### Minimum direct gap, electronic permittivity and minimum optical phonon frequency for a set of crystals that contain oxygen

The table lists the minimum direct gap, electronic permittivity and minimum optical phonon frequency of 15 crystals that contain oxygen. All values were calculated with PBEsol in Quantum ESPRESSO 7.5.

| crystal | structure | minimum direct gap (eV) | electronic relative permittivity | min. optical phonon at Γ (cm⁻¹) |
|---|---|---|---|---|
| MgTa2O6 | P4_2/mnm | 2.98 | 5.1 | 39.2 |
| BaTi2PbO6 | Fm-3m | 1.90 | 7.7 | -163.4 |
| NaLiO | P4/nmm | 3.34 | 3.0 | 172.4 |
| ZrHfO4 | Pmmn | 4.22 | 5.3 | 42.5 |
| ZrGe3O8 | Cmmm | 1.87 | 4.8 | 48.5 |
| CaZrMoO6 | P312 | 2.88 | 4.9 | -58.0 |
| TaAgO3 | cubic perovskite | 2.20 | 6.7 | 47.0 |
| CO2 | Fd-3m | 4.01 | 2.9 | -407.6 |
| MgO | P4_2/mnm | 3.39 | 3.0 | 102.2 |
| KAlMo2O8 | P-3m1 | 3.96 | 3.1 | 40.8 |
| SrHfO3 | Imma | 4.10 | 4.4 | 74.4 |
| NaO | P6_3/mmc | 1.79 | 2.7 | 101.9 |
| SiO2 | Fd-3m | 5.49 | 2.1 | -87.8 |
| GeO2 | Fd-3m | 2.82 | 2.4 | -156.5 |
| Li3ClO | Pm-3m | 4.75 | 3.2 | 151.1 |

No clear trend links the minimum direct gaps to the minimum optical phonon frequencies in these data. The minimum optical phonon frequency shows no consistent direction along CO2 -407.6 cm⁻¹, SiO2 -87.8 cm⁻¹, GeO2 -156.5 cm⁻¹, where one element moves down its group.

Read a negative frequency in the table as an imaginary one. Its presence means this form of the structure is not stable.